## Point defects in crystals that contain germanium: distance to the site's neighbours and change in volume per atom

GFN1-xTB calculations in tblite gave the distance to the site's neighbours and change in volume per atom listed here for 17 point defects in crystals that contain germanium.

\begin{tabular}{lrrrr}
\hline
crystal & crystal structure & defect & mean distance to neighbours (Å) & change in volume (\%) \\
\hline
Ge9Sn & R3m & P-doped, cell of 30 atoms & 2.5344 & -0.5 \\
Ge7Sn & P3m1 & 3.57\% In & 2.7256 & -1.0 \\
Si3Ge3Sn2 & Cm & 12.5\% As & 2.5521 & -1.2 \\
Si3Ge4Sn & Amm2 & 6.25\% Sb, +2.4\% biaxial strain in the (001) plane & 2.7024 & 0.2 \\
Si3Ge12Sn & Pm & P-doped, cell of 32 atoms & 2.5060 & -0.8 \\
Si3Ge5 & P3m1 & Al-doped, cell of 32 atoms & 2.4951 & 0.5 \\
Si2GeSn & P3m1 & 11.1\% Bi & 2.6628 & 0.6 \\
Si5Ge3 & Cm & 16.7\% Al & 2.4996 & 1.4 \\
Si2Ge2Sn & R3m & 25\% Ga & 2.5464 & 1.3 \\
Si4GeSn & P3m1 & 12.5\% P & 2.5148 & -0.1 \\
Ge5Sn3 & P3m1 & 16.7\% In & 2.6779 & -1.0 \\
SiGe3Sn2 & P3m1 & Sb-doped, cell of 36 atoms & 2.7662 & 0.0 \\
Ge3Sn & P-6m2 & 12.5\% Bi & 2.7183 & 0.8 \\
SiGe & P3m1 & Bi-doped, cell of 32 atoms & 2.6723 & 1.5 \\
Si4GeSn3 & R3m & 25\% Al & 2.5504 & -0.8 \\
Ge & P6\_3/mmc & 3.12\% Al, +2.4\% biaxial strain in the (0001) plane & 2.5236 & 0.5 \\
SiGe2 & F222 & Sb-doped, −1\% biaxial strain in the (110) plane, cell of 30 atoms & 2.6428 & 0.9 \\
\hline
\end{tabular}

In this table, change in volume per atom and distance to the site's neighbours show no clear relation.